## Calculated minimum optical phonon frequency, Young's modulus and formation energy across crystals that contain gold

UPET was used to compute the minimum optical phonon frequency, Young's modulus and formation energy of 7 crystals that contain gold with PET-OMAD-S. The table collects the results.

```
crystal	structure	min. optical phonon at Γ (cm⁻¹)	Young's modulus (GPa)	formation energy (eV/atom)
Ag3AuSn4	P2/m	25.6	49	-0.0512
Cu3Au3Sn5Bi	P3m1	33.1	73	-0.1118
In4Cu3Au	P2/m	34.5	38	-0.0291
Li4Au2SnPb	R3m	34.8	50	-0.4812
AgAu2Pt3	Amm2	47.0	142	0.0255
InAg6Au	P4/mmm	69.5	95	-0.0436
CuAuSnBi	P3m1	75.3	65	-0.0574
```

At the top for formation energy stands AgAu2Pt3, with 0.0255 eV/atom. At the bottom stands Li4Au2SnPb, with −0.4812 eV/atom. There is no obvious pattern between the Young's modulus and the formation energy in these data. Split the table in two. The 4 crystals that contain tin average −0.1754 eV/atom in formation energy, the rest −0.0157 eV/atom.

Not every crystal here may be possible to make. Calculations of this kind cannot settle that, and some of these crystals exist only on paper.